### Computed transverse speed of sound, minimum direct gap and elastic constant C11 for crystals of space group I4/mmm

Using GPAW with PBEsol, we computed the transverse speed of sound, minimum direct gap and elastic constant C11 of 11 crystals of space group I4/mmm, and the table reports the results.

```
crystal   transverse speed of sound (km/s)  minimum direct gap (eV)  C11 (GPa)
Li2NiH4                                2.8                    0.810        105
Li6SeS2                                3.8                    3.291         81
Ca4P2O                                 4.2                    1.409        148
Ca4As2O                                3.5                    1.358        136
Na2PtH4                                1.7                    2.061         52
Rb2PtH4                                1.3                    2.604         21
K6SeS2                                 2.2                    2.284         32
Ca2ZnN2                                3.6                    1.028        160
Ca4Bi2O                                2.4                    1.059        100
K2MgH2F2                               3.1                    4.672         80
Li2PtH4                                1.7                    2.206         94
```

The largest minimum direct gap in the table belongs to K2MgH2F2 (4.672 eV), and the smallest to Li2NiH4 (0.810 eV). A larger minimum direct gap is mostly accompanied by a lower elastic constant C11 in this set, though not in every case.

Compared with Na2PtH4, Li6SeS2 has a larger minimum direct gap (3.291 eV versus 2.061 eV) but an elastic constant C11 that is higher (81 GPa versus 52 GPa), contrary to the general tendency. The tendency likewise fails for Ca4P2O and Li2NiH4. At 1.409 eV, the minimum direct gap of Ca4P2O is larger than the 0.810 eV of Li2NiH4, while its elastic constant C11, at 148 GPa, is higher than that of Li2NiH4 (105 GPa). Taking only the 4 crystals that contain calcium, the mean minimum direct gap comes to 1.214 eV. Over all other entries it is 2.561 eV.